Here we list maximum atomic spin moment and formation energy for 9 crystals of space group Imm2. The calculations used PBEsol and were run in GPAW. Note on mean atomic mass: it is derived from the formula alone.

| crystal | max. spin moment of an atom (μB) | formation energy (eV/atom) | mean atomic mass (u) |
|---|---|---|---|
| CoAg3 | 1.7 | 0.3290 | 95.64 |
| CoCu3Ag | 1.5 | 0.2096 | 71.49 |
| CoPt | 1.9 | −0.0525 | 127.01 |
| CoNiPt | 1.9 | −0.0641 | 104.24 |
| MnZnCdTe3 | 4.1 | −0.2062 | 102.59 |
| Al6Co2NiPtRh2 | 0.6 | −0.7892 | 61.61 |
| ZnFe2Co3O8 | 2.2 | −1.1773 | 34.42 |
| CuIrF8 | 1.3 | −1.3288 | 40.77 |
| Hf2TiVO8 | 0.9 | −3.0574 | 48.65 |

- Sorting by formation energy roughly sorts by mean atomic mass too. Crystals with a higher formation energy mostly have a higher mean atomic mass.
- One exception is CoAg3. It has a higher formation energy than CoPt (0.3290 eV/atom against −0.0525 eV/atom), but its mean atomic mass is lower (95.64 u against 127.01 u).
- The highest formation energy belongs to CoAg3 (0.3290 eV/atom). The lowest formation energy belongs to Hf2TiVO8 (−3.0574 eV/atom).